## Crystals of space group P-4m2: elastic constant C11, formation energy and volume per atom

MACE-MPA-0 calculations in MACE 0.3.16 give the elastic constant C11, formation energy and volume per atom of the 14 crystals of space group P-4m2 listed here.

| crystal | C11 (GPa) | formation energy (eV/atom) | volume per atom (Å³) |
|---|---|---|---|
| Ti2MnAl2FePt2 | 282.8 | -0.70 | 13.825 |
| MnFe2Co2Ni7 | 282.4 | -0.07 | 11.283 |
| Fe2Co3Ni3 | 241.5 | -0.04 | 11.251 |
| Mn2Au3Rh3 | 214.8 | -0.07 | 15.615 |
| InB3P4 | 188.0 | -0.16 | 14.394 |
| NiPd2PtGe2 | 184.5 | -0.46 | 15.032 |
| Fe3Cu3Sb2 | 163.2 | 0.17 | 14.231 |
| AlBP2 | 127.6 | -0.25 | 15.765 |
| La2MoSbS2 | 107.0 | -1.15 | 24.928 |
| Ga3CuP2Te2 | 101.7 | -0.35 | 24.340 |
| La2MoSbSe2 | 91.2 | -1.02 | 26.684 |
| InAlSb2 | 79.2 | -0.14 | 32.816 |
| La2MoSbTe2 | 68.7 | -0.72 | 30.149 |
| Mn2TeSe | 63.9 | -0.28 | 29.599 |

A higher elastic constant C11 tends to go with a smaller volume per atom. Exceptions exist. For Mn2Au3Rh3, the elastic constant C11 is 214.8 GPa and the volume per atom 15.615 Å³, for Fe3Cu3Sb2 they are 163.2 GPa and 14.231 Å³, so the elastic constant C11 of Mn2Au3Rh3 is higher while its volume per atom is larger. The series La2MoSbS2 107.0 GPa, La2MoSbSe2 91.2 GPa, La2MoSbTe2 68.7 GPa replaces one element by the next in its group, and each step lowers the elastic constant C11.